**Calculated values: density, shear modulus, Debye temperature and longitudinal speed of sound of crystals of two elements**

For 10 crystals of two elements, the table gives the density, shear modulus, Debye temperature and longitudinal speed of sound as calculated with MACE-MPA-0 in MACE.

| crystal | density (g/cm³) | shear modulus (GPa) | elastic Debye temperature (K) | longitudinal speed of sound (km/s) |
|---|---|---|---|---|
| KBi2 (cubic Laves) | 6.869 | 8 | 110 | 2.31 |
| TiAg3 (P4/mmm) | 8.693 | 26 | 221 | 3.78 |
| Cu3Sn (P6_3/mmc) | 8.856 | 34 | 269 | 4.12 |
| CuAg (P2_1/m) | 9.413 | 30 | 243 | 3.85 |
| TaW (CsCl type) | 17.726 | 94 | 300 | 4.87 |
| PtAs2 (Pa-3) | 10.384 | 71 | 330 | 4.77 |
| W6C5 (C2/m) | 15.641 | 97 | 369 | 4.48 |
| AcN (wurtzite) | 7.987 | 13 | 146 | 3.04 |
| GePb (zinc blende) | 7.227 | 11 | 129 | 2.48 |
| Co3Cu (Pmmm) | 8.894 | 89 | 469 | 5.81 |

Of all entries, Co3Cu has the highest Debye temperature and KBi2 the lowest Debye temperature, with 469 K and 110 K. A higher longitudinal speed of sound mostly goes with a higher Debye temperature. Compared with W6C5, TaW has the higher longitudinal speed of sound (4.87 km/s against 4.48 km/s), yet its Debye temperature is lower, at 300 K against 369 K. The mean Debye temperature is 327 K for the 3 crystals that contain copper and 229 K for the others.